This table contains calculated values of effective hole mass and volume per atom for 14 crystals that contain aluminium. The calculations used PBEsol+D3 and were carried out in GPAW. The mean atomic mass is not a calculated result. It follows directly from the chemical formula.

| crystal | hole mass (mₑ) | volume per atom (Å³) | mean atomic mass (u) |
|---|---|---|---|
| Al3SbAs2 (P3m1) | 0.23 | 24.55 | 58.8 |
| Ga3AlAs4 (P3m1) | 0.13 | 22.64 | 67.0 |
| AlGa2As3 (Cc) | 0.16 | 22.64 | 65.2 |
| AlGa2As2P (Imm2) | 0.18 | 21.80 | 57.9 |
| AlGaAsP (R3m) | 0.23 | 21.43 | 50.7 |
| Al2Ga4As3P3 (P1) | 0.25 | 21.42 | 54.2 |
| AlP (zinc blende) | 0.35 | 20.24 | 29.0 |
| Al2HgS4 (spinel) | 0.29 | 18.98 | 54.7 |
| Al2CdS4 (spinel) | 0.62 | 18.80 | 42.1 |
| ZnAl2S4 (spinel) | 0.58 | 17.37 | 35.4 |
| Ga3AlN4 (P3m1) | 0.53 | 11.39 | 36.5 |
| Al5GaN6 (P3m1) | 0.77 | 10.65 | 24.1 |
| AlInO3 (R3c) | 2.71 | 10.15 | 38.0 |
| Al3InO6 (R3) | 2.24 | 9.44 | 29.2 |

Effective hole mass and volume per atom tend to move in opposite directions in this table. The tendency does not hold for Al2CdS4 compared with Ga3AlN4. Although the effective hole mass of Al2CdS4 is larger (0.62 mₑ against 0.53 mₑ), its volume per atom, 18.80 Å³, is larger than the 11.39 Å³ of Ga3AlN4. Of all entries, AlInO3 has the largest effective hole mass, 2.71 mₑ, and Ga3AlAs4 the smallest, 0.13 mₑ.